Here we compare 10 crystals of space group P3m1 in terms of their Fermi velocity, basal-plane Drude plasma energy and c-axis product of resistivity and mean free path. The values were computed with PBEsol, using GPAW 26.7.0.

| crystal | mean Fermi velocity (×10⁵ m/s) | basal-plane Drude plasma energy (eV) | c-axis product of resistivity and mean free path (×10⁻¹⁶ Ω m²) |
|---|---|---|---|
| NbVC | 2.4 | 2.75 | 18.17 |
| NiAuSnSb | 7.3 | 6.52 | 16.28 |
| NbCrGe | 3.1 | 4.08 | 13.65 |
| InAuPdGe | 8.4 | 7.24 | 13.24 |
| HfWN | 6.4 | 4.88 | 12.46 |
| CuAgPt | 8.6 | 7.47 | 12.41 |
| NbCrC | 3.8 | 4.07 | 12.22 |
| InCuAuPd | 8.1 | 6.51 | 11.93 |
| NbWSiC | 3.0 | 3.80 | 11.03 |
| GaCu | 9.1 | 9.04 | 8.56 |

As a rule, crystals with a higher basal-plane Drude plasma energy also tend to have a higher Fermi velocity, though the tendency is not strict. One exception is NiAuSnSb: its basal-plane Drude plasma energy of 6.52 eV is higher than that of InCuAuPd (6.51 eV), but its Fermi velocity, 7.3 ×10⁵ m/s, is lower than the 8.1 ×10⁵ m/s of InCuAuPd. The Fermi velocity spans a range from 2.4 ×10⁵ m/s for NbVC to 9.1 ×10⁵ m/s for GaCu.